## Density of states near the Fermi level and shear modulus for crystals with the Heusler structure

This table collects calculated density of states near the Fermi level and shear modulus for 8 crystals with the Heusler structure, obtained with PBEsol as implemented in GPAW.

| crystal | DOS within 0.2 eV of the Fermi level (states/eV per atom) | shear modulus (GPa) |
|---|---|---|
| LiMg2Pt | 0.368 | 36.85 |
| Li2AgGe | 0.293 | 18.18 |
| Li2CdSi | 0.330 | 18.64 |
| LuYCu2 | 0.522 | 41.00 |
| CaCdAu2 | 0.375 | 19.13 |
| Li2CdGe | 0.328 | 19.67 |
| Li2CdSn | 0.328 | 19.28 |
| ZnPd2Bi | 0.290 | 10.50 |

Of all entries, LuYCu2 has the highest shear modulus (41.00 GPa) and ZnPd2Bi the lowest (10.50 GPa). Where the density of states near the Fermi level is higher, the shear modulus is in most cases higher too.

This does not hold for CaCdAu2 and Li2CdGe. The density of states near the Fermi level of CaCdAu2 is higher (0.375 states/eV per atom against 0.328 states/eV per atom), while its shear modulus is lower (19.13 GPa against 19.67 GPa). For LiMg2Pt and CaCdAu2, the density of states near the Fermi level is nearly identical (0.368 states/eV per atom, 0.375 states/eV per atom), while the shear modulus is 36.85 GPa and 19.13 GPa respectively. Replacing one element by the next heavier member of its group does not move the shear modulus consistently one way: Li2CdSi 18.64 GPa, Li2CdGe 19.67 GPa, Li2CdSn 19.28 GPa.